### Band gaps of crystals of space group P-42_1m

This table lists the band gaps of 11 crystals of space group P-42_1m, which I calculated with HSE06@PBE in GPAW. The structures used here had already been relaxed with PBE. The mean atomic mass follows from the chemical formula alone, so it is not a computed result.

| crystal | band gap (eV) | mean atomic mass (u) |
|---|---|---|
| AlGaTeO6 | 3.00 | 35.6 |
| ZrSiO4 | 4.76 | 30.6 |
| HgWTeO6 | 3.76 | 67.6 |
| MgNb2O6 | 4.43 | 34.0 |
| Y2Si3N4O3 | 4.16 | 30.5 |
| GeSnO4 | 2.38 | 42.6 |
| HfSiO4 | 5.08 | 45.1 |
| Y2Si3P4O3 | 2.01 | 36.2 |
| TlBiF4 | 4.80 | 81.6 |
| Lu2Si3N4O3 | 3.91 | 44.9 |
| WSiO4 | 0.97 | 46.0 |

I find the largest band gap for HfSiO4 (5.08 eV) and the smallest band gap for WSiO4 (0.97 eV). In this table I see no clear relation between the band gap and the mean atomic mass. With band gap values of 4.76 eV and 4.80 eV, ZrSiO4 and TlBiF4 are almost alike in this respect. Their mean atomic mass values, 30.6 u and 81.6 u, are not.